## Calculated lattice parameter a and density of states near the Fermi level of crystals of space group R-3m that contain ruthenium

Using VASP, I obtained the lattice parameter a and density of states near the Fermi level of 6 crystals of space group R-3m that contain ruthenium at the optB86b-vdW level. These calculated values are listed in the table.

| crystal | a (Å) | DOS within 0.2 eV of the Fermi level (states/eV per atom) |
|---|---|---|
| NiRu | 2.60 | 1.3 |
| RhRu | 2.68 | 1.0 |
| AgRu | 2.73 | 1.3 |
| RuMo | 2.74 | 1.0 |
| CoRuSi4 | 3.74 | 0.3 |
| NiRuSi4 | 3.89 | 0.3 |

- I observe a general tendency for the density of states near the Fermi level to be lower in crystals whose lattice parameter a is larger, with some exceptions.
- This does not hold for AgRu and RhRu. Although AgRu has the larger lattice parameter a (2.73 Å against 2.68 Å), its density of states near the Fermi level (1.3 states/eV per atom) is higher than that of RhRu (1.0 states/eV per atom).
- Of the crystals in the table, NiRuSi4 has the largest lattice parameter a, 3.89 Å, and NiRu has the smallest, 2.60 Å.